Below are the density, minimum direct gap and volume per atom of 10 crystals that contain magnesium. The values come from LDA calculations done in SIESTA, not from measurement. The mean atomic mass is not a result of the calculations. It follows directly from the formula. These results say nothing about whether every crystal listed can actually be made. Some of them exist only on paper.

| crystal | structure | density (g/cm³) | minimum direct gap (eV) | volume per atom (Å³) | mean atomic mass (u) |
|---|---|---|---|---|---|
| LiMgN | half-Heusler | 2.5 | 2.609 | 10.0 | 15.08 |
| MgCdGe2O6 | R3 | 6.0 | 2.562 | 10.4 | 37.80 |
| CaMg2N2 | P-3m1 | 3.0 | 2.295 | 12.7 | 23.34 |
| MgSn5O6 | P4mm | 5.9 | 1.374 | 16.8 | 59.49 |
| MgAgHBr2 | Pmmm | 5.1 | 2.309 | 19.0 | 58.60 |
| Mg2SnPb2S5 | R3m | 5.6 | 0.673 | 21.8 | 74.20 |
| MgZnS2 | R-3m | 2.9 | 2.182 | 22.1 | 38.45 |
| MgHfSe3 | R-3 | 6.4 | 1.688 | 23.0 | 87.94 |
| MgCd2SeS2 | P3m1 | 4.4 | 1.501 | 24.6 | 65.37 |
| MgHgSe2 | P3m1 | 5.8 | 0.390 | 27.4 | 95.71 |

Of all entries, LiMgN has the largest minimum direct gap (2.609 eV), while MgHgSe2 has the smallest (0.390 eV). As a rule, the mean atomic mass tends to be lower where the minimum direct gap is larger. Against the tendency, the mean atomic mass of MgHfSe3 is higher than that of MgSn5O6 (87.94 u against 59.49 u), even though MgHfSe3 has the larger minimum direct gap (1.688 eV against 1.374 eV).